**Values of mean nearest-neighbour distance, birefringence and maximum zone-centre phonon frequency without LO shift in crystals that contain fluorine**

This entry gives the calculated mean nearest-neighbour distance, birefringence and maximum zone-centre phonon frequency without LO shift for 9 crystals that contain fluorine, obtained with PBE in the unnamed plane-wave code.

| crystal | structure | mean nearest-neighbour distance (Å) | birefringence, extraordinary less ordinary index | max. phonon at Γ, no LO shift (cm⁻¹) |
|---|---|---|---|---|
| NaGaF4 | I-4m2 | 1.9376 | 0.01 | 587 |
| GaTlF4 | I-4m2 | 1.9979 | 0.02 | 577 |
| Cs2PtF6 | P-3m1 | 2.2465 | -0.04 | 544 |
| ZnF2 | fluorite | 2.1989 | 0.00 | 341 |
| RbZnF3 | cubic perovskite | 2.2674 | 0.00 | 331 |
| CaClF | P4/nmm | 2.5741 | -0.03 | 327 |
| SrClF | P4/nmm | 2.7213 | -0.02 | 295 |
| BaClF | P4/nmm | 2.8636 | -0.01 | 269 |
| BaIF | P4/nmm | 3.0089 | -0.06 | 239 |

The birefringence ranges from -0.06 for BaIF to 0.02 for GaTlF4. The birefringence and the mean nearest-neighbour distance mostly run in opposite directions: a higher birefringence usually comes with a smaller mean nearest-neighbour distance. Against the trend, the mean nearest-neighbour distance of BaClF is larger than that of Cs2PtF6, 2.8636 Å against 2.2465 Å, although its birefringence is higher, -0.01 against -0.04. The birefringence climbs steadily along CaClF -0.03, SrClF -0.02, BaClF -0.01, where a single element descends its group.